The table below collects the gap between filled and empty levels and maximum atomic spin moment for 6 point defects in crystals that contain silicon, computed with mBJ in VASP 6.6.1. One thing to keep in mind is that the structures were relaxed beforehand with a different method, PBEsol.

| crystal | crystal structure | defect | gap between filled and empty levels (eV) | max. spin moment of an atom (μB) |
|---|---|---|---|---|
| Si3N4 | P31c | S-doped, cell of 28 atoms | 0.0 | 0.1 |
| Si3Ge3N8 | R3 | N vacancy (next to 1 Ge and 2 Si), cell of 27 atoms | 1.6 | 0.2 |
| SiC3 | R3m | N-doped, −0.75% biaxial strain in the (0001) plane, cell of 28 atoms | 1.2 | 0.4 |
| ZrSiC2 | R3m | B-doped, +3.6% biaxial strain in the (0001) plane, cell of 28 atoms | 0.0 | 0.3 |
| Si2GeN4 | I-42d | Sb-doped, cell of 28 atoms | 0.1 | 0.2 |
| Si3Ge | P-4m2 | Ge vacancy, cell of 63 atoms | 0.2 | 0.0 |

As for maximum atomic spin moment and gap between filled and empty levels, I can't see a clear link between them in these numbers.